Crystals of space group P3m1: calculated formation energy, elastic constant C33 and bulk modulus

Calculated with PET-MAD-S 1.6+D3(BJ) in UPET, the formation energy, elastic constant C33 and bulk modulus of 9 crystals of space group P3m1 are collected in the table below.

\begin{tabular}{lrrr}
\hline
crystal & formation energy (eV/atom) & C33 (GPa) & bulk modulus (GPa) \\
\hline
AlGa2N3 & -1.043 & 428.5 & 197.6 \\
AlGa4InAs6 & -0.428 & 143.5 & 65.2 \\
Al3Sb2As & -0.311 & 115.8 & 56.6 \\
Zn2TeSe & -0.678 & 111.0 & 55.5 \\
CdHgSeS & -0.509 & 83.8 & 53.6 \\
ZnHgBiI & -0.163 & 60.1 & 29.9 \\
Ge4SeS7 & -0.346 & 51.0 & 47.7 \\
Ga3In5Se6S2 & -0.685 & 43.0 & 31.6 \\
Sn4SeS7 & -0.575 & 37.2 & 39.6 \\
\hline
\end{tabular}

Of all entries, AlGa2N3 has the highest bulk modulus at 197.6 GPa, while ZnHgBiI has the lowest at 29.9 GPa. Where bulk modulus is higher, elastic constant C33 is usually higher too.

Against the tendency, Sn4SeS7 shows a higher bulk modulus than ZnHgBiI (39.6 GPa vs. 29.9 GPa), while its elastic constant C33 is lower (37.2 GPa vs. 60.1 GPa). Of the crystals in the table, 3 contain aluminium. Their mean bulk modulus is 106.5 GPa, compared with 43.0 GPa for the remainder.